# Crystals of space group I4/mmm: density and elastic constant C11

Below are the density and elastic constant C11 of 18 crystals of space group I4/mmm. All values come from calculations with MACE-MPA-0 in MACE.

```
crystal    density (g/cm³)  C11 (GPa)
Ta2Te5               4.688      48.16
TaW2                18.188     530.63
FeCo4                8.635     263.04
Fe2Au3              14.794     201.80
LiAl3                2.242      96.66
SrSi2                2.829      51.66
SrGe2                4.384      41.00
Sr3Ga2Se6            4.738      47.25
Zr3Hf2N5             9.688     420.59
TaNb2               11.095     228.09
VCo3                 8.541     319.17
Cd4Bi2O              8.680      78.27
BaMnBiP              6.629      66.52
CsV2P2               4.396      54.07
ZrTa7C8             13.276     727.28
Ce2CuS4              5.373     149.06
Ga2InC2              6.727     220.41
Fe4Ni4Ir            10.062     304.02
```

The elastic constant C11 and the density tend to rise together: crystals with a higher elastic constant C11 mostly show a higher density. Compare LiAl3 and Sr3Ga2Se6. Although the elastic constant C11 of LiAl3 is higher (96.66 GPa against 47.25 GPa), its density (2.242 g/cm³) is lower than the 4.738 g/cm³ of Sr3Ga2Se6.

Another exception is VCo3 compared with Fe2Au3. Although the elastic constant C11 of VCo3 is higher (319.17 GPa versus 201.80 GPa), its density (8.541 g/cm³) is lower than that of Fe2Au3 (14.794 g/cm³). The 4 crystals that contain tantalum have a mean elastic constant C11 of 383.54 GPa, the others one of 165.25 GPa. Among these crystals, ZrTa7C8 has the highest elastic constant C11, at 727.28 GPa, while SrGe2 has the lowest, at 41.00 GPa.